The table lists the maximum atomic spin moment and band gap on the k-point mesh of 9 crystals of three elements, calculated with PBE+U in VASP. A gap below 0.1 eV counts as zero. Unlike the other columns, the mean atomic mass comes from the formula, not from the calculations.

| crystal | max. spin moment of an atom (μB) | gap on the k-point mesh (eV) | mean atomic mass (u) |
|---|---|---|---|
| Gd5Ge2Sn2 (Cmce) | 7.0 | 0.0 | 129.9 |
| LiEuPb (P6_3mc) | 6.8 | 0.0 | 122.0 |
| Gd3CuSi2 (Pnma) | 7.1 | 0.0 | 98.6 |
| Eu2Ga12Ni (P4/nbm) | 6.7 | 0.0 | 80.0 |
| Ba2Mn6O13 (C2/m) | 3.5 | 0.0 | 38.7 |
| BaV3O8 (P2_1/m) | 1.0 | 2.0 | 34.8 |
| MnCr7O12 (R-3) | 4.6 | 0.0 | 30.5 |
| KV8O13 (P1) | 1.9 | 1.0 | 29.8 |
| CaCr2O4 (Pnma) | 3.0 | 2.8 | 29.7 |

As a tendency, the mean atomic mass is higher where the maximum atomic spin moment is larger. The tendency does not hold for CaCr2O4 against BaV3O8. With a maximum atomic spin moment of 3.0 μB against 1.0 μB, CaCr2O4 still has a mean atomic mass of 29.7 u, which is lower than the 34.8 u of BaV3O8.

The largest maximum atomic spin moment belongs to Gd3CuSi2, at 7.1 μB, and the smallest maximum atomic spin moment to BaV3O8, at 1.0 μB. The 5 crystals that contain oxygen have a mean maximum atomic spin moment of 2.8 μB, the others one of 6.9 μB.